## Density and mean nearest-neighbour distance of crystals of space group P-6

The table below lists the density and mean nearest-neighbour distance of 8 crystals of space group P-6, all calculated with PBE in VASP.

```
crystal      density (g/cm³)  mean nearest-neighbour distance (Å)
Ba2ZnS3                  3.3                               2.5501
TaMoN2                  11.2                               2.0722
Ti6GaBSb                 5.6                               2.5458
TiTa2Nb2WN6             10.6                               2.0759
La3YCl12                 3.6                               2.8888
Ta2VN3                  11.6                               2.0616
HfWO2                   13.6                               2.1344
Sr2Hg2TeC                7.2                               2.9072
```

The density ranges from 3.3 g/cm³ for Ba2ZnS3 up to 13.6 g/cm³ for HfWO2. Crystals with a larger mean nearest-neighbour distance mostly have a lower density. HfWO2 and TaMoN2 go against the tendency. Although the mean nearest-neighbour distance of HfWO2 is larger (2.1344 Å versus 2.0722 Å), its density is higher than that of TaMoN2 (13.6 g/cm³ versus 11.2 g/cm³). The same kind of exception appears with Sr2Hg2TeC and Ba2ZnS3. Here Sr2Hg2TeC is the one with the larger mean nearest-neighbour distance, 2.9072 Å as opposed to 2.5501 Å, yet the density of Sr2Hg2TeC, 7.2 g/cm³, is higher than the 3.3 g/cm³ found for Ba2ZnS3. Averaged over the 3 crystals that contain nitrogen, the density is 11.1 g/cm³, compared with 6.7 g/cm³ for the remaining crystals.